The following table gives calculated values of minimum direct gaps for 16 crystals of space group P3m1. The calculations were carried out in VASP at the HSE06 level. All calculations start from crystal structures that had been relaxed beforehand with PBEsol. The mean atomic mass is included for comparison. It follows from the formula and is not an outcome of the calculations.

<table>
<tr><th>crystal</th><th>mean atomic mass (u)</th><th>minimum direct gap (eV)</th></tr>
<tr><td>NaBiTeSe</td><td>110</td><td>1.20</td></tr>
<tr><td>GeSn2Te2S</td><td>100</td><td>0.32</td></tr>
<tr><td>LuCuIN</td><td>95</td><td>2.58</td></tr>
<tr><td>Zn3Hg3SeS5</td><td>86</td><td>0.60</td></tr>
<tr><td>Ga5InSbAs5</td><td>80</td><td>0.44</td></tr>
<tr><td>MgCdSe2</td><td>74</td><td>2.41</td></tr>
<tr><td>AlGa3SbAs3</td><td>73</td><td>0.42</td></tr>
<tr><td>Ga6As5P</td><td>69</td><td>1.58</td></tr>
<tr><td>LiAg2BrCl2</td><td>62</td><td>3.28</td></tr>
<tr><td>MgZnSe2</td><td>62</td><td>2.81</td></tr>
<tr><td>YGaN2</td><td>47</td><td>2.34</td></tr>
<tr><td>Y3Sc2GaN6</td><td>43</td><td>1.91</td></tr>
<tr><td>Sc2InN3</td><td>41</td><td>2.74</td></tr>
<tr><td>ScAlP2</td><td>33</td><td>2.70</td></tr>
<tr><td>ScAl4InN6</td><td>29</td><td>2.80</td></tr>
<tr><td>YAl4BN6</td><td>24</td><td>3.08</td></tr>
</table>

Crystals with a higher mean atomic mass tend to have a smaller minimum direct gap, although the trend is not strict. An exception to the trend appears when LiAg2BrCl2 is compared with ScAlP2. The mean atomic mass of LiAg2BrCl2, 62 u, is higher than that of ScAlP2, 33 u, and still its minimum direct gap is larger, 3.28 eV against 2.70 eV. For MgCdSe2 the mean atomic mass is 74 u and for AlGa3SbAs3 it is 73 u, so the two hardly differ, yet the minimum direct gap amounts to 2.41 eV in the first case and 0.42 eV in the second. The minimum direct gap spans a range from 0.32 eV for GeSn2Te2S up to 3.28 eV for LiAg2BrCl2. For the 3 crystals that contain arsenic, the mean minimum direct gap is 0.81 eV, and for all other crystals in the table it is 2.21 eV.